For 13 crystals that contain indium, the table gives the formation energy and median optical transition energy as obtained from PBEsol calculations carried out with VASP. No calculation enters the mean atomic mass. It follows from the formula of each crystal.

```
crystal              structure  formation energy (eV/atom)  mean atomic mass (u)  median optical transition energy (eV)
In3Os                 P4_2/mnm                      0.0202                   134                                    2.8
In12FeOs3                 Amm2                      0.0219                   125                                    2.4
In2Te3                  I4_1md                     -0.2254                   122                                    3.9
In6FeOs                 Pmn2_1                      0.0202                   117                                    2.2
TaInSn2O6                Fm-3m                     -1.7924                    63                                    5.0
Ga4InAg3S8                P4/m                     -0.4570                    61                                    4.1
GaIn3S6                     P1                     -0.5700                    61                                    5.3
LaInO3        cubic perovskite                     -2.3014                    60                                    6.3
GaInS3                      Cc                     -0.6052                    56                                    5.5
In2O3                     R-3c                     -1.6615                    56                                    7.0
Ga3InS6                     P1                     -0.6524                    52                                    5.6
MgZnGa2In2O8                Pm                     -1.9215                    42                                    8.3
ScInC3N6                    Cm                     -0.3142                    25                                    5.6
```

As a rule, though not always, a crystal with a higher median optical transition energy has a lower mean atomic mass. The trend does not hold for In2O3 and ScInC3N6. With 7.0 eV, In2O3 has the higher median optical transition energy (against 5.6 eV for ScInC3N6), but its mean atomic mass is higher: 56 u against 25 u. One more exception involves In3Os and In6FeOs. If we compare the two, the median optical transition energy of In3Os is higher, 2.8 eV against 2.2 eV. Its mean atomic mass, however, is higher: 134 u for In3Os and 117 u for In6FeOs. Averaged over the 3 crystals that contain osmium, the median optical transition energy is 2.5 eV. For the remaining crystals the mean is 5.7 eV.